## Point defects in crystals that contain carbon: calculated distance to the site's neighbours, change in volume per atom and density of states near the Fermi level

This table collects the distance to the site's neighbours, change in volume per atom and density of states near the Fermi level of 15 point defects in crystals that contain carbon. Each value was calculated in VASP with r2SCAN.

```
crystal,crystal structure,defect,mean distance to neighbours (Å),change in volume (%),DOS within 0.4 eV of the Fermi level (states/eV per atom)
Si5C,P-6m2,3.33% B,1.6917,-3.130,0.086
TaNb2C3,P-3m1,"W-doped, cell of 24 atoms",2.2172,-0.706,0.328
Cr23C6,Fm-3m,"Mn-doped, cell of 29 atoms",2.0493,-0.331,0.818
Ti4CN3,R-3m,"O-doped, cell of 32 atoms",2.1913,-0.242,0.385
WMo3C4,P6_3/mmc,"O-doped, cell of 32 atoms",2.2631,-0.108,0.289
Hf3Nb2C5,R-3m,16.7% Sc,2.3389,0.160,0.241
Hf2Ta3C5,R-3m,6.67% O,2.3830,0.276,0.233
Hf3TiC2N2,R3m,16.7% Zr,2.2982,0.614,0.255
W2MoC3,P-6m2,"B-doped, cell of 24 atoms",2.2201,0.704,0.217
Nb2CN,Imm2,12.5% B,2.2739,0.711,0.526
Hf2TiC3,P-3m1,"Zr-doped, cell of 24 atoms",2.2953,2.138,0.127
Ti2Ta2NbC5,R3m,5% P,2.4022,2.361,0.296
ZrNb3C4,R-3m,6.25% P,2.4521,2.751,0.296
Zr3CN,R3c,"P-doped, cell of 30 atoms",2.4972,3.124,0.582
Nb3Mo3C5N,P31m,16.7% Bi,2.5330,3.437,0.451
```

Crystals with a larger distance to the site's neighbours tend to have a larger change in volume per atom as well. Hf3Nb2C5 with 16.7% Sc and B-doped W2MoC3 run against this tendency. Hf3Nb2C5 with 16.7% Sc has the larger distance to the site's neighbours of the two (2.3389 Å and 2.2201 Å), while its change in volume per atom is smaller (0.160 % and 0.704 %). The largest change in volume per atom in the table belongs to Nb3Mo3C5N with 16.7% Bi (3.437 %), the smallest to Si5C with 3.33% B (-3.130 %).